The table gives the volume per atom and minimum direct gap of 13 crystals of three elements, all of which I computed at the PBEsol level using SIESTA.

```
crystal	volume per atom (Å³)	minimum direct gap (eV)
Mg3HgTe4 (R3m)	33.50	1.1
NaCdP (P6_3mc)	24.99	0.2
Mg2TeS (P4/mmm)	22.32	1.2
Zn2CdS3 (P3m1)	21.28	1.6
Li4AgCl5 (I4/mmm)	17.81	4.1
Ba2ZrO4 (I4/mmm)	16.69	3.1
BiOF (R-3m)	15.43	2.8
Mg3Cd5O8 (Pm)	14.57	0.3
SnPbO3 (P4mm)	14.12	1.6
NaGaO2 (Pna2_1)	13.32	2.8
RbTaO3 (cubic perovskite)	13.00	2.4
CaZn5O6 (P3m1)	12.57	1.0
ZrTiO4 (P-4m2)	10.43	2.4
```

I find the largest volume per atom for Mg3HgTe4 and the smallest for ZrTiO4, at 33.50 Å³ and 10.43 Å³ respectively. The volume per atom does not follow the minimum direct gap in any clear way here.